For 7 crystals of space group C222, the table reports minimum optical phonon frequency and mean nearest-neighbour distance. All entries come from SevenNet-l3i5 calculations run in SevenNet.

```
crystal    min. optical phonon at Γ (cm⁻¹)  mean nearest-neighbour distance (Å)
ZrTi3S8                              -93.2                                2.417
Ti3Al4Ni2                            -99.2                                2.615
In8CdNi                               24.2                                2.732
Ge5Pb3                               -26.1                                2.802
In8CdPd                               23.3                                2.825
In8CdPt                               23.4                                2.827
GaAlSb2                               42.6                                2.852
```

As a rule, though not always, the entries with a larger mean nearest-neighbour distance also show a higher minimum optical phonon frequency. Consider In8CdPd and In8CdNi. Although the mean nearest-neighbour distance of In8CdPd is larger (2.825 Å against 2.732 Å), its minimum optical phonon frequency is lower: 23.3 cm⁻¹ against 24.2 cm⁻¹.

Imaginary phonon frequencies are listed here as negative numbers. Where one appears, the structure is not stable in this form.